# Calculated Poisson's ratio and transverse speed of sound for crystals that contain selenium

The table below lists the Poisson's ratio and transverse speed of sound of 8 crystals that contain selenium, all calculated with SevenNet-0 in SevenNet.

```
crystal	structure	Poisson's ratio	transverse speed of sound (km/s)
ZnCd2HgSe4	P3m1	0.37	1.51
HfTiSe4	Pc	0.34	1.85
Mg3Zn2CdSe3S3	P31m	0.33	2.27
MgCd4Se2S3	Cm	0.33	2.09
Li4Mg2Sn2SeS7	P1	0.31	2.28
MgZn3Se4	Pm-3m	0.30	2.36
Ga2Cu2Se3S	I4/mmm	0.30	2.48
Al2Se2S	Cm	0.22	2.35
```

The Poisson's ratio spans from 0.22 for Al2Se2S to 0.37 for ZnCd2HgSe4. As a rule of thumb for this table, the transverse speed of sound is lower in crystals whose Poisson's ratio is higher. Ga2Cu2Se3S and Al2Se2S go against this. Although Ga2Cu2Se3S has the higher Poisson's ratio of the two, 0.30 against 0.22, its transverse speed of sound is higher, 2.48 km/s against 2.35 km/s. The mean Poisson's ratio is 0.34 for the 3 crystals that contain cadmium and 0.29 for those that do not.